Results for crystals of space group P-6m2: degree of spin polarisation near the Fermi level, maximum atomic spin moment and density of states near the Fermi level

Below are the degree of spin polarisation near the Fermi level, maximum atomic spin moment and density of states near the Fermi level of 8 crystals of space group P-6m2, all calculated with r2SCAN in GPAW. Before these calculations, I relaxed the structures with PBEsol.

| crystal | degree of spin polarisation (%) | max. spin moment of an atom (μB) | DOS within 0.2 eV of the Fermi level (states/eV per atom) |
|---|---|---|---|
| Fe2AsBr | 46.07 | 2.76 | 1.165 |
| Co3Rh | 58.71 | 2.02 | 0.761 |
| Fe2SbTe | 35.00 | 1.92 | 0.889 |
| Co3Pd | 66.03 | 1.99 | 0.779 |
| Co3Ge2 | 55.77 | 1.34 | 0.876 |
| Co3Ag | 67.80 | 1.93 | 0.792 |
| V2SbTe | 43.94 | 1.85 | 0.565 |
| Cr2SbTe | 42.42 | 3.21 | 0.340 |

No clear link shows up between the maximum atomic spin moment and the density of states near the Fermi level in this set. Of all the crystals here, Fe2AsBr has the highest density of states near the Fermi level (1.165 states/eV per atom) and Cr2SbTe the lowest (0.340 states/eV per atom).